# Calculated density of states near the Fermi level and substitution energy of point defects in crystals that contain ruthenium

Calculated density of states near the Fermi level and substitution energy for 6 point defects in crystals that contain ruthenium are given in the table. The calculations used PBEsol as implemented in the unnamed code.

| crystal | crystal structure | defect | DOS within 0.4 eV of the Fermi level (states/eV per atom) | substitution energy (eV) |
|---|---|---|---|---|
| SrCaRu2O6 | Amm2 | H-doped, cell of 30 atoms | 0.7 | 2.87 |
| Ru | hcp | Be-doped, cell of 36 atoms | 0.8 | 0.60 |
| IrRu | Cm | Pt-doped, cell of 30 atoms | 1.0 | 0.38 |
| RuB2 | Pmmn | C-doped, cell of 24 atoms | 0.3 | 1.98 |
| AlRu | CsCl type | Cd-doped, cell of 32 atoms | 0.7 | 0.93 |
| RuO2 | P4_2/mnm | Se-doped, cell of 24 atoms | 0.6 | 3.81 |

Of the crystals listed, Se-doped RuO2 has the highest substitution energy, at 3.81 eV, while Pt-doped IrRu has the lowest, at 0.38 eV. The substitution energy and the density of states near the Fermi level broadly move in opposite directions. Crystals with a higher substitution energy mostly have a lower density of states near the Fermi level. This does not hold for H-doped SrCaRu2O6 and C-doped RuB2. Although the substitution energy of H-doped SrCaRu2O6 is higher (2.87 eV compared with 1.98 eV), its density of states near the Fermi level is higher (0.7 states/eV per atom compared with 0.3 states/eV per atom). All defects considered are neutral. Their energies are given for atoms exchanged with the pure elements.